Below we give the band gap, ionisation energy and electron affinity for 16 films with (11-20) faces, as calculated with LDA in SIESTA 5.4.2. The crystal structures come from a prior relaxation with PBEsol.

```
crystal           crystal structure             film  band gap (eV)  ionisation energy (eV)  electron affinity (eV)
Zn3SeS2(11-20)                  R3m            7.7 Å           2.71                     6.1                    3.42
ZnSiN2(11-20)                   R3m            6.1 Å           1.59                     5.8                    4.26
GaBP2(11-20)                   P3m1            3.5 Å           1.19                     5.7                    4.47
AlGaInAs3(11-20)               P3m1            4.1 Å           1.71                     5.4                    3.73
Al2AsP(11-20)                   R3m            5.9 Å           0.23                     5.4                    5.20
Si3SnC4(11-20)                 P3m1            8.0 Å           0.23                     5.1                    4.87
AlGaInSb3(11-20)               P3m1            4.4 Å           1.19                     5.0                    3.81
In3SbAs2(11-20)                P3m1            8.8 Å           0.80                     4.9                    4.08
SiGe(11-20)                wurtzite  7.8 Å, H-capped           1.66                     4.9                    3.22
InTlS2(11-20)              P6_3/mmc            9.6 Å           0.57                     4.8                    4.22
AlIn2Sb3(11-20)                P3m1            9.1 Å           0.79                     4.8                    3.97
TiSiC2(11-20)                   R3m            9.5 Å           0.72                     4.2                    3.50
Na3LiS4(11-20)                P-6m2            6.5 Å           1.08                     4.2                    3.11
Y2Ni2BiSb(11-20)                R3m            8.9 Å           0.15                     3.5                    3.38
CaAlAs(11-20)                  P3m1            7.9 Å           0.33                     3.2                    2.92
Cs4CuRhC4(11-20)              P-3m1           11.2 Å           0.97                     1.9                    0.90
```

The ionisation energy and the electron affinity follow a common trend: where the ionisation energy is higher, the electron affinity is usually larger too. Compared with InTlS2(11-20), Zn3SeS2(11-20) has a higher ionisation energy (6.1 eV against 4.8 eV), yet a smaller electron affinity (3.42 eV against 4.22 eV), contrary to the trend.